### The energy above the bulk and layer spacing of sheets that contain carbon

Here are 7 sheets that contain carbon, each with its energy above the bulk and layer spacing. None of these numbers is measured. They come from LDA calculations that I ran in CP2K 2026.2.

```
crystal,form,energy above the bulk (J/m²),layer spacing (Å)
Ti2Te2C,3 layers,0.3,6.447
Si2CO2,3 layers,0.2,6.057
YCI,2 layers,0.1,10.277
GePbTeC,2 layers,0.4,8.932
B2TeC,2 layers,0.6,6.250
Si3C5,2 layers,0.2,5.836
GeC,5 layers,0.2,3.507
```

B2TeC has the highest energy above the bulk here (0.6 J/m²), while YCI sits at the other end with 0.1 J/m². In this table I find no clear connection between the layer spacing and the energy above the bulk. On average, the energy above the bulk is 0.4 J/m² for the 3 crystals that contain tellurium and 0.2 J/m² for the rest.